The table lists the density of states near the Fermi level and surface energy of 12 films that contain tantalum. All values were calculated with PBE in VASP.

| crystal | crystal structure | film | DOS within 0.2 eV of the Fermi level (states/eV per atom) | surface energy (J/m²) |
|---|---|---|---|---|
| Ta3B2(100) | P4/mbm | 12.4 Å | 0.5 | 3.3 |
| TaVH(010) | Fdd2 | 9.1 Å | 0.7 | 1.9 |
| TaMo2(110) | Fmmm | 5.3 Å | 1.1 | 2.9 |
| TaN(10-10) | P-62m | 7.6 Å | 0.4 | 2.7 |
| TaCu(11-20) | R-3m | 9.8 Å | 0.8 | 1.9 |
| Ta2Ga3(100) | P4/m | 16.0 Å | 0.5 | 1.5 |
| TaCo2(10-10) | P6_3/mmc | 8.3 Å | 1.5 | 2.8 |
| Cs2TaCl6(111) | Fm-3m | 6.1 Å | 1.1 | 0.1 |
| TaNi2(110) | I4/mmm | 4.5 Å | 0.7 | 2.0 |
| TiTaNbC3(110) | I4mm | 8.9 Å | 0.3 | 1.5 |
| ZrTa2N3(10-10) | P-62m | 13.7 Å | 0.4 | 2.8 |
| TiTaAlC(10-10) | P-3m1 | 10.7 Å | 0.6 | 2.8 |

No clear trend links the density of states near the Fermi level to the surface energy here. The density of states near the Fermi level is highest for TaCo2(10-10) and lowest for TiTaNbC3(110). The two values are 1.5 states/eV per atom and 0.3 states/eV per atom.